**Ionisation energy, electron affinity and minimum direct gap of films with (11-20) faces**

The numbers in this table are calculated, not measured: ionisation energy, electron affinity and minimum direct gap for 7 films with (11-20) faces, from r2SCAN+D4 runs in the unnamed plane-wave code. The structures used here were relaxed with PBE first.

| crystal | crystal structure | film | ionisation energy (eV) | electron affinity (eV) | minimum direct gap (eV) |
|---|---|---|---|---|---|
| CdHgTeS(11-20) | P3m1 | 8.9 Å | 5.78 | 4.4 | 1.34 |
| InCuO2(11-20) | P6_3/mmc | 8.4 Å | 4.63 | 4.2 | 0.40 |
| MgHgTeSe(11-20) | R3m | 13.5 Å | 5.51 | 4.2 | 1.33 |
| GaInAs2(11-20) | P3m1 | 8.4 Å | 5.36 | 3.9 | 1.44 |
| Al2PN(11-20) | P3m1 | 5.2 Å | 5.58 | 3.7 | 2.04 |
| Ga5As2P3(11-20) | R3m | 4.0 Å | 5.70 | 3.6 | 2.24 |
| Mg3ZnO4(11-20) | R-3m | 4.5 Å | 4.47 | 3.4 | 1.11 |

CdHgTeS(11-20) comes out with the highest ionisation energy, 5.78 eV. The lowest ionisation energy belongs to Mg3ZnO4(11-20), at 4.47 eV. In most cases the crystal with the larger minimum direct gap also has the higher ionisation energy. Compare Al2PN(11-20) with CdHgTeS(11-20): minimum direct gap is 2.04 eV and 1.34 eV, ionisation energy is 5.58 eV and 5.78 eV. So Al2PN(11-20) has the larger minimum direct gap but the lower ionisation energy.